For 15 crystals that contain silicon, formation energy, density of states near the Fermi level and volume per atom were computed at the OFR2 level using VASP and are summarized in the table.

```
crystal         structure  formation energy (eV/atom)  DOS within 0.2 eV of the Fermi level (states/eV per atom)  volume per atom (Å³)
HfNbSi               Ima2                       −0.68                                                      0.573                17.022
CoNiIrSi6            P3m1                       −0.44                                                      0.243                13.540
BaMgSi3             I-4m2                       −0.19                                                      0.309                21.954
CoNiRuSi6            P3m1                       −0.38                                                      0.344                13.373
CoNiPdSi6            P3m1                       −0.35                                                      0.192                13.644
Fe2Ni2Ir5Si        P4/mmm                       −0.01                                                      1.144                12.413
TaWSi2Ge2            Amm2                       −0.16                                                      0.252                14.656
Mo3Si               Pm-3n                       −0.31                                                      0.490                14.454
Re3Si               Pm-3n                        0.25                                                      0.926                14.078
Zn2Si        antifluorite                        0.12                                                      0.206                16.368
HfMoSi               Ima2                       −0.54                                                      0.558                16.064
WMoSi2Ge2            Amm2                       −0.17                                                      0.118                14.135
BaAuSi2Ge            I4mm                       −0.42                                                      0.236                21.019
HfWSi                Ima2                       −0.43                                                      0.508                16.015
PdPtSiGe           Pmn2_1                       −0.54                                                      0.254                15.471
```

The highest density of states near the Fermi level is found for Fe2Ni2Ir5Si, the lowest density of states near the Fermi level for WMoSi2Ge2. The data give no consistent trend linking density of states near the Fermi level to volume per atom. Averaged over the 4 crystals that contain germanium, the density of states near the Fermi level is 0.215 states/eV per atom. The other crystals average 0.499 states/eV per atom.